Point defects in crystals that contain silicon compared by substitution energy, distance to the site's neighbours and density of states near the Fermi level

Using VASP at the r2SCAN level, we computed the substitution energy, distance to the site's neighbours and density of states near the Fermi level of 9 point defects in crystals that contain silicon. The table collects these results.

| crystal | crystal structure | defect | substitution energy (eV) | mean distance to neighbours (Å) | DOS within 0.4 eV of the Fermi level (states/eV per atom) |
|---|---|---|---|---|---|
| CaSi2 | R-3m | Y-doped, cell of 36 atoms | −0.2 | 3.06 | 0.3 |
| Cr3Si | Pm-3n | Mn-doped, cell of 32 atoms | 0.2 | 2.60 | 0.7 |
| Si | I4_1/amd | In-doped, cell of 48 atoms | 0.5 | 2.81 | 0.4 |
| Pd2Si | P-62m | As-doped, cell of 27 atoms | 0.6 | 2.67 | 0.2 |
| Si4GeC3 | P-43m | Ga-doped, cell of 64 atoms | 0.9 | 2.15 | 0.1 |
| RuSi | CsCl type | Ge-doped, cell of 32 atoms | 0.9 | 2.56 | 0.1 |
| Ta2Si | I4/mcm | Fe-doped, cell of 24 atoms | 1.1 | 2.56 | 0.5 |
| YRu2Si2 | I4/mmm | Sb-doped, cell of 25 atoms | 1.2 | 2.56 | 0.5 |
| CoNiSi4 | P4/mmm | Cu-doped, cell of 24 atoms | 1.7 | 2.37 | 0.2 |

Compare the distance to the site's neighbours with the substitution energy: where the first is larger, the second is usually lower. Compare Sb-doped YRu2Si2 with Ga-doped Si4GeC3. Although Sb-doped YRu2Si2 has the larger distance to the site's neighbours of the two (2.56 Å against 2.15 Å), its substitution energy of 1.2 eV is higher than the 0.9 eV of Ga-doped Si4GeC3. No crystal in the table exceeds Y-doped CaSi2 in distance to the site's neighbours (3.06 Å), and none falls below Ga-doped Si4GeC3 (2.15 Å). The defect energies are for neutral defects, with atoms exchanged with the pure elements.